Band gap, ionisation energy and electron affinity of films that contain phosphorus

This data set holds 19 films that contain phosphorus with their band gap, ionisation energy and electron affinity, all calculated with PBE0@PBE using GPAW. All crystal structures came from an earlier relaxation with PBE.

| crystal | crystal structure | film | band gap (eV) | ionisation energy (eV) | electron affinity (eV) |
|---|---|---|---|---|---|
| Ge15P2N18(0001) | – | 8 Å, P at the surface | 2.8 | 7.0 | 4.16 |
| GaAlP2(11-20) | P3m1 | 3.9 Å | 3.6 | 6.7 | 3.15 |
| Al3PN2(110) | Cmc2_1 | 15.1 Å | 4.0 | 6.6 | 2.65 |
| Al3Ga2As2P3(100) | Imm2 | 4.0 Å | 3.4 | 6.5 | 3.10 |
| Al3BP4(010) | Cm | 7.4 Å | 3.0 | 6.4 | 3.33 |
| Al2GaP3(010) | Imm2 | 5.8 Å | 1.9 | 6.4 | 4.48 |
| AlGa2P2N(010) | Cm | 5.5 Å | 2.3 | 6.3 | 4.03 |
| AlB2P3(110) | Cmc2_1 | 5.2 Å | 2.3 | 6.3 | 4.02 |
| AlGa3BP5(100) | – | 9 Å, B at the surface | 2.2 | 6.3 | 4.06 |
| AlGaInP3(11-20) | P3m1 | 8.0 Å | 2.8 | 6.3 | 3.50 |
| AlGa2As2P(11-20) | P3m1 | 4.0 Å | 3.2 | 6.3 | 3.03 |
| Al3As2P(11-20) | P3m1 | 6.0 Å | 1.7 | 6.2 | 4.56 |
| AlGa2InP4(010) | Cm | 7.9 Å | 2.7 | 6.2 | 3.50 |
| Mg2PBr(11-20) | R3m | 4.2 Å | 3.3 | 6.2 | 2.96 |
| GaP(110) | zinc blende | 5.8 Å | 1.8 | 6.2 | 4.40 |
| Si2P2O(010) | Cmc2_1 | 6.4 Å | 2.5 | 6.2 | 3.62 |
| Ga3As2P(100) | Imm2 | 6.0 Å | 1.7 | 5.9 | 4.18 |
| Al2GaB3P3N3(10-10) | P31m | 14.3 Å | 2.8 | 5.7 | 2.91 |
| Li2ZnCdP2(11-20) | R3m | 6.3 Å | 2.2 | 5.2 | 2.96 |

Al3As2P(11-20) came out with the largest electron affinity (4.56 eV), while Al3PN2(110) had the smallest (2.65 eV). In most pairs of crystals, the one with the larger electron affinity had the smaller band gap.

An example that did not follow was Ge15P2N18(0001) against Li2ZnCdP2(11-20). The electron affinity was 4.16 eV for Ge15P2N18(0001) and 2.96 eV for Li2ZnCdP2(11-20), yet the band gap of Ge15P2N18(0001) (2.8 eV) was larger than that of Li2ZnCdP2(11-20) (2.2 eV). Another exception was found for GaAlP2(11-20), which had a larger electron affinity than Al2GaB3P3N3(10-10) (3.15 eV and 2.91 eV) but a band gap that was larger (3.6 eV and 2.8 eV). With almost equal electron affinities, 4.16 eV for Ge15P2N18(0001) and 4.18 eV for Ga3As2P(100), the two crystals still differed clearly in band gap: 2.8 eV against 1.7 eV.